The maximum atomic spin moment and work function of films that contain titanium

The table lists the maximum atomic spin moment and work function of 13 films that contain titanium, calculated with PBE in the unnamed plane-wave code.

| crystal | crystal structure | film | max. spin moment of an atom (μB) | work function (eV) |
|---|---|---|---|---|
| Ti3TlAg2Ge3(10-10) | – | 12 Å, Tl at the surface | 0.082 | 3.541 |
| Ti3Ag2PdGe3(10-10) | – | 12 Å, Pd at the surface | 0.622 | 3.758 |
| TiTa3NbC5(100) | – | 9 Å, Ti at the surface | 0.164 | 3.978 |
| Ti3SeS2(10-10) | – | 8 Å, Se at the surface | 0.496 | 4.024 |
| Mg2Ti2InTlAg2(110) | – | 10 Å, In at the surface | 0.844 | 4.094 |
| Ti2AlHg(110) | – | 8 Å, Hg at the surface | 0.289 | 4.149 |
| ZrHf2TiSi4(010) | – | 11 Å, Ti at the surface | 0.489 | 4.184 |
| Ti3Ni2Mo5(010) | – | 12 Å, Ni at the surface | 0.252 | 4.202 |
| TiFe2Co3(110) | – | 12 Å, Ti at the surface | 2.824 | 4.215 |
| TiFeB2(100) | Pmn2_1 | 7.5 Å | 1.234 | 4.219 |
| TiCoO3(0001) | R-3 | 14.0 Å | 2.474 | 4.752 |
| Ti2MnTe6(001) | – | 8 Å, Ti at the surface | 3.086 | 4.885 |
| TiVO4(010) | Pmn2_1 | 11.1 Å | 0.974 | 4.905 |

No crystal in the table exceeds the maximum atomic spin moment of Ti2MnTe6(001) (3.086 μB), and none falls below that of Ti3TlAg2Ge3(10-10) (0.082 μB). The work function and the maximum atomic spin moment tend to increase together across the table. An exception is Ti3Ni2Mo5(010): its work function is larger than that of Ti3Ag2PdGe3(10-10) (4.202 eV against 3.758 eV), yet its maximum atomic spin moment is smaller (0.252 μB against 0.622 μB).